# The density and mean nearest-neighbour distance of crystals that contain tungsten

This table contains 11 crystals that contain tungsten together with their density and mean nearest-neighbour distance. None of the values were taken from elsewhere, since I calculated all of them with PBEsol in Quantum ESPRESSO.

```
crystal    structure  density (g/cm³)  mean nearest-neighbour distance (Å)
Nb2W          I4/mmm             12.2                                2.772
W4Mo3           Fmm2             15.6                                2.717
V2ReW        Heusler             14.2                                2.619
WMoSiC          P3m1             10.8                                2.277
Hf3Nb2WN6       Cmmm             12.6                                2.201
W3Mo5N8        P-3m1             12.0                                2.146
W3Mo5N8         P3m1             12.0                                2.143
CrW7N8          P3m1             15.4                                2.118
RuWO4         I4_1md              8.9                                1.933
CrWO4        P-42_1m              8.2                                1.916
ZrW2O8          C2/m              5.4                                1.825
```

There is a rough trend in the table. The crystals with a larger mean nearest-neighbour distance usually also have a higher density. An example that breaks the pattern is WMoSiC compared with CrW7N8. Its mean nearest-neighbour distance (2.277 Å) is larger than that of CrW7N8 (2.118 Å), and still its density (10.8 g/cm³) is lower than the 15.4 g/cm³ of CrW7N8. I split the table into the 3 crystals that contain oxygen and the rest. The first group has a mean density of 7.5 g/cm³, the second one of 13.1 g/cm³.